This table holds calculated values of the bulk modulus and longitudinal speed of sound for 9 crystals of two elements. All calculations used PBE and were run in CP2K 2026.2.

```
crystal   structure  bulk modulus (GPa)  longitudinal speed of sound (km/s)
WC          WC type               392.8                               7.070
WO3          P6/mmm               178.4                               7.223
TaN       rock salt               330.8                               5.700
HfAl3    Cu3Au type               102.8                               5.427
ZnO        P4_2/mnm               119.4                               5.660
NiO       rock salt               182.7                               6.478
SiC        wurtzite               213.1                              12.132
TlCd3          R-3m                30.8                               2.025
NiS       rock salt               132.6                               5.969
```

The highest bulk modulus belongs to WC, at 392.8 GPa. The lowest belongs to TlCd3, at 30.8 GPa. In most cases, the crystal with the higher bulk modulus also has the higher longitudinal speed of sound. An example that does not fit is TaN, whose bulk modulus (330.8 GPa) is higher than that of WO3 (178.4 GPa), although its longitudinal speed of sound (5.700 km/s) is lower than that of WO3 (7.223 km/s). A further exception is WC compared with SiC. The bulk modulus of WC is higher (392.8 GPa versus 213.1 GPa), while its longitudinal speed of sound is lower (7.070 km/s versus 12.132 km/s).